## Arsenic vacancies and their calculated defect formation energy, maximum shift of a host atom and outward shift of the neighbours

Each of the 14 arsenic vacancies in the table was calculated with PBEsol in GPAW, and the rows give the resulting defect formation energy, maximum shift of a host atom and outward shift of the neighbours.

| crystal | crystal structure | defect | defect formation energy (eV) | max. shift of a host atom (Å) | mean outward shift of neighbours (Å) |
|---|---|---|---|---|---|
| Sr3AsBr3 | Pm-3m | As vacancy, cell of 27 atoms | 4.018 | 0.1 | 0.07 |
| As | R-3m | As vacancy, cell of 31 atoms | 1.548 | 0.1 | -0.12 |
| Ca2AuAs | Immm | As vacancy, −3% biaxial strain in the (110) plane, cell of 31 atoms | 2.442 | 0.1 | -0.03 |
| BiAs | R3m | As vacancy, cell of 31 atoms | 1.213 | 0.2 | -0.23 |
| Ga3AlAs4 | P3m1 | As vacancy (site 4 of 4), cell of 31 atoms | 2.972 | 0.4 | -0.16 |
| Al2GaAs3 | P3m1 | As vacancy (next to 1 Al and 3 Ga), cell of 23 atoms | 3.051 | 0.5 | -0.20 |
| AlInAsP | Pmm2 | As vacancy, cell of 31 atoms | 2.937 | 0.5 | -0.24 |
| Al2SbAs | P-4m2 | As vacancy, cell of 31 atoms | 3.607 | 0.5 | -0.34 |
| Al2InAsP2 | Imm2 | As vacancy, cell of 29 atoms | 2.740 | 0.5 | -0.22 |
| Ga4SbAs3 | P-43m | As vacancy, cell of 31 atoms | 2.685 | 0.6 | -0.40 |
| GaAlAs2 | P3m1 | As vacancy (site 4 of 6), cell of 47 atoms | 3.541 | 0.6 | -0.23 |
| Al2Ga3In2As7 | Cm | As vacancy (next to 2 Ga and 2 In), cell of 27 atoms | 2.531 | 0.9 | -0.27 |
| AlGa2InAs4 | P3m1 | As vacancy (next to 3 Ga and 1 In), cell of 31 atoms | 2.603 | 1.1 | -0.27 |
| BaCu4As2 | R-3m | As vacancy, cell of 27 atoms | 1.875 | 1.3 | -0.14 |

Of all crystals in the table, the As vacancy in Sr3AsBr3 has the highest defect formation energy, at 4.018 eV, and the As vacancy in BiAs the lowest, at 1.213 eV. For this set of crystals, knowing the outward shift of the neighbours says little about the defect formation energy. Averaged over the 8 crystals that contain aluminium, the defect formation energy is 2.998 eV, and over the remaining ones it is 2.297 eV. The defect energies are given for neutral defects, with atoms exchanged with the pure elements.